The following table covers 8 crystals with the Heusler structure. The Debye temperature, elastic constant C11, linear thermal expansion coefficient at 300 K and lattice parameter a given there were calculated in VASP with PBEsol.

```
crystal,elastic Debye temperature (K),C11 (GPa),linear thermal expansion at 300 K (×10⁻⁶/K),a (Å)
V2RuW,455.01,495.6,6,6.0187
TiFe2Sn,512.03,361.5,8,5.9586
AlGaRu2,483.51,336.4,9,5.9656
ScAlNi2,461.15,205.4,12,5.9848
ScAlCu2,416.36,163.0,14,6.1335
LuPd2Pb,184.35,132.4,17,6.7173
LiAlAg2,315.33,108.7,19,6.2376
MgNi2Sb,340.53,159.0,20,6.0973
```

The Debye temperature ranges from 184.35 K for LuPd2Pb to 512.03 K for TiFe2Sn. There is a general tendency for the Debye temperature to be lower where the lattice parameter a is larger. For ScAlCu2 and MgNi2Sb the tendency is reversed. The lattice parameter a is 6.1335 Å for ScAlCu2 and 6.0973 Å for MgNi2Sb, while the Debye temperature is 416.36 K and 340.53 K, so that the Debye temperature of ScAlCu2 is higher despite its larger lattice parameter a.